The values of maximum atomic spin moment and gap between filled and empty levels in this table are calculated, not measured. They come from LDA runs in CP2K for 11 point defects in crystals that contain chromium. PBEsol was used for the preceding structure relaxation.

| crystal | crystal structure | defect | max. spin moment of an atom (μB) | gap between filled and empty levels (eV) |
|---|---|---|---|---|
| LaCrO3 | R-3c | Ti-doped, cell of 40 atoms | 2.750 | 0.000 |
| CrAgS2 | R3m | Ag vacancy, cell of 27 atoms | 3.049 | 0.000 |
| MgCr2O4 | I4_1/amd | O vacancy, cell of 27 atoms | 3.058 | 0.717 |
| Cr2O3 | R-3c | H interstitial, cell of 41 atoms | 3.142 | 0.221 |
| CrH12IN4Cl2 | C2/m | I-on-Cl antisite, cell of 40 atoms | 3.144 | 1.909 |
| NaCrS2 | R-3m | Ni-doped, cell of 28 atoms | 3.162 | 0.000 |
| NaCrSe2 | R-3m | Na vacancy, cell of 27 atoms | 3.273 | 0.000 |
| Cr2CdSe4 | spinel | Cd-on-Cr antisite, cell of 28 atoms | 3.274 | 0.000 |
| CrCuS2 | R3m | Cr-on-Cu antisite, cell of 28 atoms | 3.397 | 0.065 |
| CrClO | – | Cl vacancy, sheet, cell of 23 atoms | 3.481 | 0.493 |
| Rb3Cr2Cl9 | P6_3/mmc | Cr interstitial, cell of 29 atoms | 4.139 | 0.000 |

In this set, the maximum atomic spin moment does not follow the gap between filled and empty levels in any clear way. Averaged over the 3 crystals that contain chlorine, the maximum atomic spin moment is 3.588 μB. Averaged over all others, it is 3.138 μB. The maximum atomic spin moment ranges from 2.750 μB for Ti-doped LaCrO3 to 4.139 μB for the Cr interstitial in Rb3Cr2Cl9.